The volume per atom and formation energy shown here for 8 crystals with the half-Heusler structure that contain germanium were not measured but calculated, with SevenNet-l3i5 as implemented in SevenNet 0.13.0.

| crystal | volume per atom (Å³) | formation energy (eV/atom) |
|---|---|---|
| BaMgGe | 33.1 | −0.378 |
| SrMgGe | 29.4 | −0.436 |
| ZrPtGe | 20.0 | −1.009 |
| HfNiGe | 17.0 | −0.687 |
| TiPtGe | 17.9 | −0.891 |
| RuSiGe | 16.2 | −0.216 |
| CaMgGe | 26.2 | −0.504 |
| TiNiGe | 14.8 | −0.711 |

The volume per atom ranged from 14.8 Å³ for TiNiGe to 33.1 Å³ for BaMgGe. For these crystals, the volume per atom was not a useful guide to the formation energy, as the two showed no clear relation. A mean volume per atom of 29.6 Å³ was found for the 3 crystals that contain magnesium, and one of 17.2 Å³ for the rest. The series CaMgGe 26.2 Å³, SrMgGe 29.4 Å³, BaMgGe 33.1 Å³ showed a volume per atom that rose with each step down the group.